Point defects in crystals that contain sulfur: change in volume per atom, density of states near the Fermi level and distance to the site's neighbours

Each of the 16 point defects in crystals that contain sulfur in the table has its change in volume per atom, density of states near the Fermi level and distance to the site's neighbours listed, as calculated with PBE+D3(BJ) in the unnamed plane-wave code.

| crystal | crystal structure | defect | change in volume (%) | DOS within 0.4 eV of the Fermi level (states/eV per atom) | mean distance to neighbours (Å) |
|---|---|---|---|---|---|
| VMoS4 | P-6m2 | Fe-doped, cell of 24 atoms | -1.353 | 0.159 | 2.28 |
| NiPS3 | C2/m | 25% Mg | 3.389 | 0.208 | 2.56 |
| HfNbSnS6 | P3m1 | P-doped, cell of 36 atoms | -0.328 | 0.227 | 2.48 |
| Pt3Se4S2 | P-3m1 | Bi-doped, cell of 36 atoms | 3.418 | 0.234 | 2.78 |
| Hf2Te2SeS | Cm | Br-doped, cell of 24 atoms | 0.656 | 0.240 | 2.78 |
| PtSnSe3S | P3m1 | Sb-doped, cell of 24 atoms | -0.646 | 0.290 | 2.66 |
| NbMoS4 | P-6m2 | W-doped, +3% biaxial strain in the (0001) plane, cell of 24 atoms | -0.221 | 0.304 | 2.43 |
| VWS4 | P-6m2 | 6.25% Br | 1.419 | 0.311 | 2.54 |
| Ge2Se3S | P3m1 | Sb-doped, cell of 24 atoms | 1.944 | 0.343 | 2.54 |
| ReMoSe2S2 | Cm | N-doped, cell of 24 atoms | -1.028 | 0.351 | 2.01 |
| Ti4Se7S | Pm | P-doped, cell of 48 atoms | 0.501 | 0.418 | 2.41 |
| VSnS4 | P2/m | Sb-doped, cell of 24 atoms | 0.381 | 0.494 | 2.57 |
| Ta2Mo2Te3S5 | Cm | P-doped, cell of 24 atoms | -0.964 | 0.514 | 2.45 |
| ScVSe2S2 | P3m1 | As-doped, cell of 24 atoms | 0.910 | 0.520 | 2.50 |
| V2TeSeS2 | P3m1 | 25% In | 5.392 | 0.594 | 2.99 |
| NbWS4 | P-6m2 | 25% Cl, +3% biaxial strain in the (0001) plane | -0.012 | 0.727 | 2.57 |

The highest density of states near the Fermi level in the table belongs to NbWS4 with 25% Cl, at 0.727 states/eV per atom. At the other end is Fe-doped VMoS4, with 0.159 states/eV per atom. We see no clear relation between the change in volume per atom and the density of states near the Fermi level here.